The net spin moment per atom, formation energy and volume per atom of crystals of space group C2/m

We calculated the net spin moment per atom, formation energy and volume per atom for 10 crystals of space group C2/m with PBE+U in VASP. The results are given in the table.

```
crystal      net moment per atom (μB)  formation energy (eV/atom)  volume per atom (Å³)
YMn6NiO12                        1.25                       −2.12                 10.50
Sr4V3O10                         0.18                       −2.95                 12.80
K2Ti4Mn2O13                      0.29                       −2.85                 12.94
Gd4Ni2PtC5                       2.41                       −0.31                 15.88
Mn3Fe4SnO12                      0.16                       −1.73                 10.73
MnCr3Ag4O8                       0.81                       −1.62                 12.70
Mn6FeO8                          1.34                       −1.68                 14.57
Ba4Cr3SnO12                      0.10                       −2.54                 13.04
Mn3Cd2O8                         0.69                       −1.75                 11.86
Ti2Fe2O7                         0.00                       −2.64                 12.64
```

The largest net spin moment per atom in the table belonged to Gd4Ni2PtC5, at 2.41 μB, while Ti2Fe2O7 had the smallest net spin moment per atom, at 0.00 μB. Crystals with a larger net spin moment per atom mostly had a higher formation energy as well, though the tendency was not strict. One exception was YMn6NiO12. Its net spin moment per atom of 1.25 μB was larger than the 0.16 μB of Mn3Fe4SnO12, but its formation energy of −2.12 eV/atom was lower than the −1.73 eV/atom of Mn3Fe4SnO12.